### Results for crystals that contain barium: volume per atom and density

We calculated volume per atom and density for 10 crystals that contain barium. The method was PET-MAD-S 1.6 and the program was UPET. The results are collected in the table below. Unlike the other columns, the mean atomic mass was not computed. It is simply read off from the formula.

| crystal | structure | volume per atom (Å³) | mean atomic mass (u) | density (g/cm³) |
|---|---|---|---|---|
| BaTi2PbO6 | Imm2 | 12.8 | 54 | 6.96 |
| BaWO3 | cubic perovskite | 13.2 | 74 | 9.26 |
| Ba2ZnGe2O7 | P-42_1m | 16.2 | 50 | 5.09 |
| BaWO4 | I4_1/a | 16.8 | 64 | 6.34 |
| BaZn2TeC | P3m1 | 22.2 | 82 | 6.10 |
| BaLaAl2Ge2 | Pmm2 | 25.8 | 79 | 5.09 |
| Ba2ZrS4 | I4/mmm | 28.0 | 71 | 4.19 |
| Ba2Ag2BiAs | P-3m1 | 30.6 | 129 | 7.01 |
| BaZn | CsCl type | 33.7 | 101 | 4.99 |
| BaPb3 | R-3m | 34.3 | 190 | 9.18 |

The largest volume per atom in this set belongs to BaPb3, and the smallest volume per atom belongs to BaTi2PbO6. Their values are 34.3 Å³ and 12.8 Å³. On the whole, a larger volume per atom goes with a higher mean atomic mass in this table. A few crystals may not follow this. BaWO4 and BaWO3 go against this tendency. BaWO4 has the larger volume per atom of the two (16.8 Å³ and 13.2 Å³), but its mean atomic mass of 64 u is lower than that of BaWO3, which is 74 u.